**Crystals of space group R-3m: minimum direct gap and mean nearest-neighbour distance**

The following 9 crystals of space group R-3m are listed with their minimum direct gap and mean nearest-neighbour distance, as calculated with rSCAN in the program VASP. The column for mean atomic mass is derived from the formula rather than from the calculations.

```
crystal,mean atomic mass (u),minimum direct gap (eV),mean nearest-neighbour distance (Å)
CaGeS2,44,1.89,2.7749
Ba2PCl,85,1.42,3.2309
CaPbS2,78,2.13,2.8886
LiCoO2,24,1.86,1.9557
Pb2SeS,131,0.64,3.0097
InAgO2,64,1.50,2.1052
BaCaS2,60,2.87,2.9817
RbBiS2,90,2.06,2.9750
CaSnS2,56,1.53,2.8704
```

The mean nearest-neighbour distance ranges from 1.9557 Å for LiCoO2 to 3.2309 Å for Ba2PCl. The mean atomic mass generally follows the mean nearest-neighbour distance. A larger mean nearest-neighbour distance usually comes with a higher mean atomic mass, though not in every case.

One counterexample is BaCaS2, whose mean nearest-neighbour distance of 2.9817 Å is larger than that of CaPbS2 (2.8886 Å), although its mean atomic mass, 60 u, is lower than the 78 u of CaPbS2. CaSnS2 is another exception: it has the larger mean nearest-neighbour distance (2.8704 Å against 2.1052 Å for InAgO2), yet its mean atomic mass is lower, at 56 u compared with 64 u. With 3.0097 Å and 2.9817 Å, Pb2SeS and BaCaS2 are nearly matched in mean nearest-neighbour distance. In mean atomic mass, however, they differ clearly: 131 u for Pb2SeS and 60 u for BaCaS2.